**Calculated elastic constant C13 and volume per atom of crystals of space group R-3m that contain carbon**

The 8 crystals of space group R-3m that contain carbon below are listed with their elastic constant C13 and volume per atom, computed by PET-OMat-S in UPET. Mean atomic masses are derived from the formulas, not from the calculations.

| crystal | C13 (GPa) | mean atomic mass (u) | volume per atom (Å³) |
|---|---|---|---|
| Cr3Al4C6 | 91 | 25.8 | 10.19 |
| Ta3Nb2C5 | 215 | 78.9 | 11.31 |
| Ta5C2N3 | 261 | 97.1 | 11.01 |
| V5C2N3 | 190 | 32.1 | 8.88 |
| Ta4NbC5 | 219 | 87.7 | 11.27 |
| CaP2C | 26 | 28.5 | 27.49 |
| TaNb4C5 | 206 | 61.3 | 11.39 |
| HfW4C5 | 243 | 97.4 | 10.89 |

The elastic constant C13 is highest for Ta5C2N3 and lowest for CaP2C, at 261 GPa and 26 GPa respectively. The table shows a broad positive relation between elastic constant C13 and mean atomic mass: a higher elastic constant C13 usually accompanies a higher mean atomic mass. Counter to this, Cr3Al4C6 combines a higher elastic constant C13 than CaP2C (91 GPa against 26 GPa) with a lower mean atomic mass (25.8 u against 28.5 u). Averaged over the 4 crystals that contain tantalum, the elastic constant C13 is 225 GPa. The average over the others is 138 GPa.